Computed values for nitrogen interstitials: gap between filled and empty levels and maximum atomic spin moment

This table gives 7 nitrogen interstitials and their gap between filled and empty levels and maximum atomic spin moment. All values come from PBEsol calculations run in GPAW.

| crystal | crystal structure | defect | gap between filled and empty levels (eV) | max. spin moment of an atom (μB) |
|---|---|---|---|---|
| Sc3InN4 | Cmmm | N interstitial, cell of 33 atoms | 0.0 | 0.13 |
| InAlN2 | P3m1 | N interstitial, cell of 37 atoms | 0.4 | 0.15 |
| Y3Al2InN6 | P31m | N interstitial, cell of 37 atoms | 0.3 | 0.17 |
| AlBN2 | Pm | N interstitial, cell of 33 atoms | 0.3 | 0.18 |
| Si3N4 | P31c | N interstitial, cell of 29 atoms | 0.5 | 0.18 |
| BN | wurtzite | N interstitial, cell of 37 atoms | 0.0 | 0.21 |
| AlN | wurtzite | N interstitial, −0.5% biaxial strain in the (0001) plane, cell of 37 atoms | 0.2 | 0.22 |

Knowing the maximum atomic spin moment of a crystal in this table says little about its gap between filled and empty levels.